For this exercise, the elastic constant C11, elastic constant C33 and Young's modulus of 8 crystals of three elements were calculated with LAK, using VASP 6.6.1, and collected in the table below.

```
crystal          C11 (GPa)  C33 (GPa)  Young's modulus (GPa)
HfSiC2 (P-4m2)      327.30        299                  162.9
KNbO3 (R3m)         218.68        210                  106.7
YGaN2 (P-4m2)       216.06        198                  104.9
Al3As2P (I-4m2)     154.00        126                  124.8
AlInAs2 (P-4m2)     122.41         97                   94.2
Al3Sb2As (P3m1)     111.11        122                   91.7
BeSeO4 (I-4)         75.47         83                   68.9
BeTeO4 (I-4)         57.51         49                   44.3
```

In this set, the elastic constant C33 ranged from 49 GPa for BeTeO4 to 299 GPa for HfSiC2. The table showed a tendency for the elastic constant C11 to be higher in crystals whose elastic constant C33 was higher. For Al3Sb2As compared with AlInAs2, the tendency was reversed. The elastic constant C33 was 122 GPa against 97 GPa, while the elastic constant C11 was 111.11 GPa against 122.41 GPa, so Al3Sb2As had the higher elastic constant C33 and still the lower elastic constant C11.